Density of states near the Fermi level and volume per atom for crystals of space group Fd-3m: calculated values

We computed density of states near the Fermi level and volume per atom with r2SCAN in GPAW 26.7.0 for 7 crystals of space group Fd-3m, and the table gives the results. The mean atomic mass column is not a result of the calculations but follows from the formula.

| crystal | mean atomic mass (u) | DOS within 0.2 eV of the Fermi level (states/eV per atom) | volume per atom (Å³) |
|---|---|---|---|
| ZnAu | 131 | 0.235 | 16.1 |
| MgZn | 45 | 0.309 | 17.2 |
| LiTl | 106 | 0.217 | 21.7 |
| SiSe2 | 62 | 0.836 | 49.1 |
| MgAl | 26 | 0.412 | 18.9 |
| LiSi | 18 | 0.386 | 15.1 |
| ZnCu | 64 | 0.238 | 12.6 |

There is a clear tendency in the table for a higher density of states near the Fermi level to come with a lower mean atomic mass. Look at SiSe2 and LiSi to see that the rule is not strict: SiSe2 has a higher density of states near the Fermi level (0.836 states/eV per atom against 0.386 states/eV per atom), but a higher mean atomic mass (62 u against 18 u).